## Maximum zone-centre phonon frequency without LO shift, lattice parameter a, static permittivity and band gap across crystals of space group I-43m

For 6 crystals of space group I-43m I calculated the maximum zone-centre phonon frequency without LO shift, lattice parameter a, static permittivity and band gap with PBEsol, using VASP, and collected the results below.

| crystal | max. phonon at Γ, no LO shift (cm⁻¹) | a (Å) | static relative permittivity | band gap (eV) |
|---|---|---|---|---|
| TaTl3Se4 | 273.2 | 7.811 | 19.9 | 2.01 |
| NbTl3Se4 | 312.5 | 7.789 | 21.0 | 1.85 |
| Na3SbS4 | 369.6 | 7.101 | 12.9 | 1.85 |
| VTl3Se4 | 373.7 | 7.659 | 23.2 | 1.51 |
| Na3AsS4 | 392.6 | 6.987 | 11.1 | 1.38 |
| Na3PS4 | 512.5 | 6.918 | 11.3 | 2.14 |

The highest maximum zone-centre phonon frequency without LO shift belongs to Na3PS4 (512.5 cm⁻¹), the lowest to TaTl3Se4 (273.2 cm⁻¹). There is a rough inverse trend. A larger lattice parameter a usually comes with a lower maximum zone-centre phonon frequency without LO shift. VTl3Se4 and Na3SbS4 go against this. VTl3Se4 has the larger lattice parameter a of the two (7.659 Å against 7.101 Å), yet its maximum zone-centre phonon frequency without LO shift is higher: 373.7 cm⁻¹ against 369.6 cm⁻¹. Down one group: Na3PS4 512.5 cm⁻¹, Na3AsS4 392.6 cm⁻¹, Na3SbS4 369.6 cm⁻¹. The maximum zone-centre phonon frequency without LO shift decreases at each step. The 3 crystals that contain sulfur have a mean maximum zone-centre phonon frequency without LO shift of 424.9 cm⁻¹, the others one of 319.8 cm⁻¹.